Calculations with rVV10, performed in Quantum ESPRESSO 7.5, provide the density and density of states near the Fermi level of the 12 elemental crystals gathered in the following table.

| crystal | structure | density (g/cm³) | DOS within 0.2 eV of the Fermi level (states/eV per atom) |
|---|---|---|---|
| Sc | bcc | 3.06 | 2.56 |
| Bi | Pm-3m | 9.75 | 0.60 |
| Be | hcp | 1.91 | 0.07 |
| Be | P4_2/mnm | 1.89 | 0.09 |
| Au | fcc | 17.76 | 0.30 |
| Li | bcc | 0.58 | 0.48 |
| Mo | fcc | 9.73 | 1.35 |
| W | bcc | 18.62 | 0.44 |
| Pb | bcc | 10.65 | 0.62 |
| Ge | Pm-3m | 5.97 | 0.50 |
| Cu | fcc | 8.71 | 0.31 |
| Na | bcc | 1.08 | 0.45 |

Within this table, the density and the density of states near the Fermi level show no clear relation to each other. Among these crystals, Sc has the highest density of states near the Fermi level, at 2.56 states/eV per atom, while Be (hcp) has the lowest, at 0.07 states/eV per atom.